## Work function, surface energy and mean nearest-neighbour distance for a set of films with (110) faces

Listed below are 21 films with (110) faces together with their work function, surface energy and mean nearest-neighbour distance, as calculated in GPAW 26.7.0 at the PBEsol level.

\begin{tabular}{lrrrrr}
\hline
crystal & crystal structure & film & work function (eV) & surface energy (J/m²) & mean nearest-neighbour distance (Å) \\
\hline
CdRh2Sn(110) & Heusler & 6.8 Å & 4.68 & 1.26 & 2.6988 \\
Cu(110) & fcc & 5.1 Å & 4.56 & 1.90 & 2.4578 \\
BeAlB(110) & half-Heusler & 7.0 Å & 4.51 & 1.92 & 2.0946 \\
NiRu3(110) & Pmmm & 6.5 Å & 5.16 & 2.49 & 2.5423 \\
MoC(110) & zinc blende & 14.8 Å & 4.99 & 2.03 & 1.9869 \\
CdO(110) & rock salt & 11.7 Å & 4.91 & 1.37 & 2.2885 \\
TiC(110) & rock salt & 6.1 Å & 3.66 & 3.87 & 2.0233 \\
Al4RuOs(110) & C2/m & 5.9 Å & 4.33 & 2.55 & 2.5139 \\
TiAu4(110) & I4/m & 4.6 Å & 4.81 & 1.36 & 2.7188 \\
MnInNi2(110) & Heusler & 6.3 Å & 4.68 & 1.62 & 2.4992 \\
TiFe2Sn(110) & Heusler & 6.3 Å & 4.51 & 2.23 & 2.5288 \\
MoSi2(110) & I4/mmm & 11.3 Å & 4.25 & 2.42 & 2.5473 \\
HfW(110) & CsCl type & 14.0 Å & 4.44 & 2.33 & 2.7775 \\
ScRu(110) & CsCl type & 9.0 Å & 4.09 & 2.07 & 2.6900 \\
Al2CoRu(110) & P4/mmm & 8.2 Å & 4.85 & 2.47 & 2.4700 \\
Al(110) & fcc & 7.1 Å & 4.03 & 1.12 & 2.7744 \\
ZrVC2(110) & P4/mmm & 6.7 Å & 3.43 & 1.26 & 2.1172 \\
VWGe4(110) & C2/m & 6.1 Å & 4.73 & 1.85 & 2.5692 \\
TiVSi4(110) & F222 & 8.1 Å & 4.20 & 2.61 & 2.4597 \\
NbAs(110) & I4\_1md & 8.5 Å & 4.09 & 2.15 & 2.5525 \\
NiGe(110) & Pnma & 8.7 Å & 4.56 & 1.81 & 2.2881 \\
\hline
\end{tabular}

The work function ranges from 3.43 eV for ZrVC2(110) up to 5.16 eV for NiRu3(110). The work function and the surface energy show no obvious connection across these crystals. With work functions of 4.81 eV and 4.85 eV, TiAu4(110) and Al2CoRu(110) are close in this respect, yet the surface energy is 1.36 J/m² for the one and 2.47 J/m² for the other. The 3 crystals that contain carbon have a mean work function of 4.03 eV, the others a mean of 4.52 eV.